### Calculated substitution energy and distance to the site's neighbours for point defects in crystals that contain germanium

For 8 point defects in crystals that contain germanium, the substitution energy and distance to the site's neighbours were calculated with r2SCAN, using the unnamed plane-wave code, and are listed in the table.

| crystal | crystal structure | defect | substitution energy (eV) | mean distance to neighbours (Å) |
|---|---|---|---|---|
| Zr5TaGe4 | P4/m | Si-doped, cell of 30 atoms | -0.146 | 2.764 |
| CdGeP2 | I-42d | V-doped, cell of 32 atoms | -0.102 | 2.306 |
| Al6Ge5 | R-3c | As-doped, cell of 66 atoms | 0.111 | 2.655 |
| GeSb2Te4 | R3m | P-doped, cell of 28 atoms | 0.720 | 2.636 |
| Si4GeC3 | P-43m | Ga-doped, cell of 64 atoms | 0.905 | 2.145 |
| ZnGeN2 | Pna2_1 | B-doped, cell of 32 atoms | 1.173 | 1.624 |
| SiGe5N8 | Pm | C-doped, cell of 28 atoms | 2.539 | 1.895 |
| SiGeO4 | Cmmm | F-doped, cell of 24 atoms | 2.756 | 2.005 |

Crystals with a higher substitution energy tend to have a smaller distance to the site's neighbours. For F-doped SiGeO4 and B-doped ZnGeN2, the relation is reversed. The substitution energy of F-doped SiGeO4 is higher (2.756 eV against 1.173 eV), but its distance to the site's neighbours is larger (2.005 Å against 1.624 Å). Among these crystals, F-doped SiGeO4 has the highest substitution energy (2.756 eV) and Si-doped Zr5TaGe4 the lowest (-0.146 eV). The mean substitution energy is 2.067 eV among the 3 crystals that contain silicon and 0.351 eV among those that do not.